Table of band gap and effective electron mass for crystals that contain bromine

The following table holds the band gap and effective electron mass of 9 crystals that contain bromine. The values come from calculations in GPAW with PBE+D3. Before these calculations, all structures had been relaxed with PBE+D3(BJ). The mean atomic mass is taken from the formula, not calculated.

\begin{tabular}{lrrr}
\hline
crystal & band gap (eV) & electron mass (mₑ) & mean atomic mass (u) \\
\hline
BrF3 (Cmc2\_1) & 2.080 & 1.490 & 34 \\
Al2SbBr (Cm) & 0.394 & 0.488 & 64 \\
LiAsBr4 (C2/m) & 1.935 & 0.544 & 67 \\
AgAsBr4 (C2/m) & 1.069 & 0.562 & 84 \\
Bi4S4BrCl3 (Pm) & 1.823 & 0.487 & 96 \\
Bi2S2BrCl (Pmn2\_1) & 1.858 & 0.440 & 100 \\
Bi4S4Br3Cl (Pm) & 1.865 & 0.429 & 103 \\
BiSBr (Pnma) & 1.900 & 0.386 & 107 \\
In2SbBr (Cm) & 0.374 & 0.220 & 108 \\
\hline
\end{tabular}

BrF3 shows the largest effective electron mass in the table, 1.490 mₑ. The smallest effective electron mass, 0.220 mₑ, belongs to In2SbBr. In most cases, a higher mean atomic mass goes with a smaller effective electron mass. Compared with Al2SbBr, AgAsBr4 has a higher mean atomic mass (84 u against 64 u) but an effective electron mass that is larger (0.562 mₑ against 0.488 mₑ). This pair runs against the tendency.